**Point defects in crystals that contain germanium: change in volume per atom and distance to the site's neighbours**

We calculated the change in volume per atom and distance to the site's neighbours of 15 point defects in crystals that contain germanium with PET-OMat-S, using UPET 0.3.1. The results are listed below.

```json
[
  {"crystal": "Li2GeO3", "crystal structure": "Cmc2_1", "defect": "Si-doped, cell of 36 atoms", "change in volume (%)": -1.35, "mean distance to neighbours (Å)": 1.6653},
  {"crystal": "Si3Ge3N8", "crystal structure": "Pm", "defect": "12.5% C", "change in volume (%)": 2.36, "mean distance to neighbours (Å)": 1.8742},
  {"crystal": "HfTi2GeO8", "crystal structure": "P2/m", "defect": "N-doped, cell of 24 atoms", "change in volume (%)": 0.65, "mean distance to neighbours (Å)": 2.0122},
  {"crystal": "MgGeO3", "crystal structure": "R-3", "defect": "P-doped, cell of 40 atoms", "change in volume (%)": 4.80, "mean distance to neighbours (Å)": 2.3155},
  {"crystal": "Mn6Ni16Ge7", "crystal structure": "Fm-3m", "defect": "Ga-doped, cell of 29 atoms", "change in volume (%)": 0.42, "mean distance to neighbours (Å)": 2.3504},
  {"crystal": "Si11Ge", "crystal structure": "Pmm2", "defect": "P-doped, cell of 24 atoms", "change in volume (%)": -0.82, "mean distance to neighbours (Å)": 2.3574},
  {"crystal": "Si6Ge", "crystal structure": "Cm", "defect": "Sn-doped, cell of 28 atoms", "change in volume (%)": 1.64, "mean distance to neighbours (Å)": 2.5589},
  {"crystal": "Si5GeSn2", "crystal structure": "Cmm2", "defect": "As-doped, cell of 32 atoms", "change in volume (%)": 0.61, "mean distance to neighbours (Å)": 2.5948},
  {"crystal": "Ti3V2Ge3", "crystal structure": "P6_3/mcm", "defect": "W-doped, cell of 32 atoms", "change in volume (%)": 0.69, "mean distance to neighbours (Å)": 2.6406},
  {"crystal": "Si3Ge12Sn", "crystal structure": "Pm", "defect": "In-doped, cell of 32 atoms", "change in volume (%)": 1.37, "mean distance to neighbours (Å)": 2.6577},
  {"crystal": "Ge3Sn", "crystal structure": "P-3m1", "defect": "In-doped, cell of 32 atoms", "change in volume (%)": -0.14, "mean distance to neighbours (Å)": 2.6665},
  {"crystal": "WSiGe", "crystal structure": "Cmmm", "defect": "Ga-doped, cell of 36 atoms", "change in volume (%)": 0.54, "mean distance to neighbours (Å)": 2.7189},
  {"crystal": "Pt2SiGe", "crystal structure": "Pm", "defect": "12.5% Sb", "change in volume (%)": 1.72, "mean distance to neighbours (Å)": 2.8013},
  {"crystal": "Si4Ge7Sn", "crystal structure": "P3m1", "defect": "Bi-doped, cell of 36 atoms", "change in volume (%)": 2.30, "mean distance to neighbours (Å)": 2.8192},
  {"crystal": "NiPdGe", "crystal structure": "P4/nmm", "defect": "25% Fe", "change in volume (%)": -1.70, "mean distance to neighbours (Å)": 2.8346}
]
```

Knowing the change in volume per atom of a crystal in this table tells little about its distance to the site's neighbours. The change in volume per atom is largest for P-doped MgGeO3, at 4.80 %, and smallest for NiPdGe with 25% Fe, at -1.70 %.